# Calculated volume per atom, formation energy and effective hole mass of crystals that contain aluminium

The volume per atom, formation energy and effective hole mass of 13 crystals that contain aluminium were calculated with r2SCAN, using GPAW 26.7.0, and are collected in the table.

\begin{tabular}{lrrrr}
\hline
crystal & structure & volume per atom (Å³) & formation energy (eV/atom) & hole mass (mₑ) \\
\hline
Al5AsP4 & I-4 & 21.0 & -0.729 & 0.3 \\
Al2GaSb3 & Imm2 & 29.2 & -0.265 & 0.2 \\
Al2B3Sb5 & C2 & 22.1 & 0.194 & 0.2 \\
Al6As3P2N & P31m & 19.5 & -0.706 & 0.3 \\
TiAl2PbO6 & P4/mmm & 10.0 & -2.380 & 0.4 \\
ScAlTl2F8 & I4/mmm & 15.8 & -3.340 & 1.5 \\
Al4Sb2AsP & Pm & 25.4 & -0.419 & 0.2 \\
Al2GaAs3 & Cm & 22.9 & -0.575 & 0.2 \\
AlInP2 & P-4m2 & 23.0 & -0.552 & 0.3 \\
AlBP2 & P-4m2 & 15.9 & -0.341 & 0.3 \\
AlGaIn2Sb4 & P-4m2 & 31.8 & -0.242 & 0.1 \\
AlGa2P3 & P3m1 & 20.6 & -0.589 & 0.3 \\
Al4As3P & Cm & 22.3 & -0.661 & 0.3 \\
\hline
\end{tabular}

The extremes of volume per atom are AlGaIn2Sb4 with 31.8 Å³ and TiAl2PbO6 with 10.0 Å³. The effective hole mass tends to fall as the volume per atom rises.

The tendency does not hold for AlInP2 and Al2B3Sb5. Although AlInP2 has the larger volume per atom of the two (23.0 Å³, 22.1 Å³), its effective hole mass of 0.3 mₑ is larger than the 0.2 mₑ of Al2B3Sb5. A similar volume per atom need not mean a similar effective hole mass: ScAlTl2F8 and AlBP2 have volumes per atom of 15.8 Å³ and 15.9 Å³ but effective hole masses of 1.5 mₑ and 0.3 mₑ. Splitting the table, the 4 crystals that contain antimony average 27.1 Å³ in volume per atom, while the others average 19.0 Å³. Whether each of these crystals can be made is not something such calculations reveal, and some are known only on paper.